## The band gap and effective hole mass of crystals that contain nitrogen

Here we compare 9 crystals that contain nitrogen by their band gap and effective hole mass. The values are not measured but calculated, with rSCAN in VASP. The crystal structures had been relaxed beforehand with another method, LDA.

```
crystal	structure	band gap (eV)	hole mass (mₑ)
B2PN	R3m	0.362	0.28
YScN2	P4/mmm	0.337	0.36
Sc4InN5	R-3m	0.804	0.40
Li5AlTeN2	P4/mmm	0.815	0.60
Y2Al3GaN6	P3m1	1.001	0.60
Li5GaTeN2	P4/mmm	0.797	0.61
Li5InTeN2	P4/mmm	0.834	0.69
Sc2Al3GaN6	P3m1	1.445	0.70
Mg2SiGeN4	Pc	4.163	1.55
```

Crystals with a larger effective hole mass mostly have a larger band gap as well. Compare Li5GaTeN2 with Li5AlTeN2. The effective hole mass of Li5GaTeN2 is 0.61 mₑ, that of Li5AlTeN2 0.60 mₑ, and yet the band gap of Li5GaTeN2 (0.797 eV) is smaller than that of Li5AlTeN2 (0.815 eV). In the series Li5AlTeN2 0.815 eV, Li5GaTeN2 0.797 eV, Li5InTeN2 0.834 eV, only one element changes, moving down its group, but the band gap neither rises nor falls all the way.